Listed here are 14 crystals that contain tellurium with their elastic constant C13 and bulk modulus. These are calculated values, obtained with PBEsol in VASP, not measurements.

| crystal | structure | C13 (GPa) | bulk modulus (GPa) |
|---|---|---|---|
| Cu2Ag2TeSe | P4mm | 73.1 | 85 |
| MnFeTe2 | P-3m1 | 48.4 | 78 |
| Sc2GeTe | R-3m | 53.7 | 74 |
| Cd2TeS | R-3m | 52.4 | 67 |
| SrPdTe | I4_1md | 48.9 | 63 |
| Zn3Te2S | I-4m2 | 46.0 | 58 |
| HfSiTe | P4/nmm | 40.3 | 56 |
| Zn4CdTe2Se3 | R3m | 34.7 | 54 |
| In3Te2S | P-3m1 | 42.6 | 51 |
| Mg2AlAuTe4 | I-42m | 38.5 | 45 |
| TaNbTe8 | P422 | 12.9 | 39 |
| Mg2HgTe3 | P3m1 | 26.0 | 38 |
| NaAuTe | P6_3/mmc | 12.6 | 36 |
| Li3VTe3S | R3m | 9.4 | 10 |

Of the crystals listed, Cu2Ag2TeSe has the highest bulk modulus, at 85 GPa, and Li3VTe3S has the lowest bulk modulus, at 10 GPa. The elastic constant C13 and the bulk modulus tend to go together here. Where the elastic constant C13 is higher, the bulk modulus is mostly higher as well. Cd2TeS and MnFeTe2 show an exception. The elastic constant C13 is higher for Cd2TeS (52.4 GPa, against 48.4 GPa for MnFeTe2), yet the bulk modulus of Cd2TeS is lower: 67 GPa against 78 GPa.